For 8 crystals of space group P4/mmm that contain selenium, the volume per atom and band gap listed here come from calculations with SCAN, carried out in VASP.

| crystal | volume per atom (Å³) | band gap (eV) |
|---|---|---|
| Ca2SeO | 20.6 | 2.53 |
| CaZrSeO2 | 18.4 | 2.33 |
| SrZrSeO2 | 18.9 | 2.28 |
| BaZrSeO2 | 19.7 | 2.11 |
| Pb2SeS | 27.7 | 0.47 |
| MgPbSe2 | 25.4 | 0.00 |
| SnPbTeSe | 30.8 | 0.00 |
| NbSeF2 | 20.9 | 0.00 |

In most cases, the crystals with the larger volume per atom turn out to be the ones with the smaller band gap. Ca2SeO and SrZrSeO2 go against the tendency: Ca2SeO has the larger volume per atom of the two (20.6 Å³ against 18.9 Å³), while its band gap is larger (2.53 eV against 2.28 eV). A mean band gap of 2.31 eV for the 4 crystals that contain oxygen stands against 0.12 eV for all the others.